Results for point defects in crystals that contain nitrogen (maximum atomic spin moment and gap between filled and empty levels)

What follows are calculated maximum atomic spin moment and gap between filled and empty levels for 6 point defects in crystals that contain nitrogen. I did the calculations in SIESTA at the vdW-DF-C09 level. I should mention that the geometries were relaxed beforehand with PBE.

```
crystal  crystal structure                                      defect  max. spin moment of an atom (μB)  gap between filled and empty levels (eV)
Ge2N2O              Cmc2_1                Ge vacancy, cell of 29 atoms                              0.90                                      0.13
Si2GeN4                 Pm                   C-doped, cell of 28 atoms                              0.70                                      0.30
Sn3N4                Fd-3m  Sn vacancy (6-fold site), cell of 27 atoms                              0.53                                      0.00
BN                       –            C-doped, sheet, cell of 32 atoms                              0.45                                      0.50
AlBN2                 P3m1                  Pb-doped, cell of 36 atoms                              0.32                                      0.15
SiGeN2O                 Cm                   B-doped, cell of 30 atoms                              0.26                                      0.09
```

I get the largest gap between filled and empty levels for C-doped BN (0.50 eV) and the smallest gap between filled and empty levels for the Sn vacancy in Sn3N4 (0.00 eV). There is no pattern I can make out linking gap between filled and empty levels to maximum atomic spin moment for these crystals.